### Results for sheets that contain iodine: layer spacing and band gap

Listed below are 9 sheets that contain iodine together with their layer spacing and band gap. Each value is the result of an r2SCAN+rVV10 calculation performed in VASP 6.6.1.

| crystal | form | layer spacing (Å) | band gap (eV) |
|---|---|---|---|
| FeCoPI | 2 layers | 5.41 | 0.0 |
| Mg3ICl5 | 2 layers | 6.36 | 5.6 |
| MoPI | 2 layers | 6.38 | 0.0 |
| TlI | 3 layers | 6.45 | 2.6 |
| PbIBr | 2 layers | 6.73 | 2.9 |
| CdI2 | 2 layers | 6.95 | 2.8 |
| BiTeI | 2 layers | 7.07 | 1.4 |
| PbI2 | 3 layers | 7.11 | 2.7 |
| ZrI2 | 2 layers | 7.55 | 0.4 |

For the crystals listed, the band gap gives no reliable indication of the layer spacing.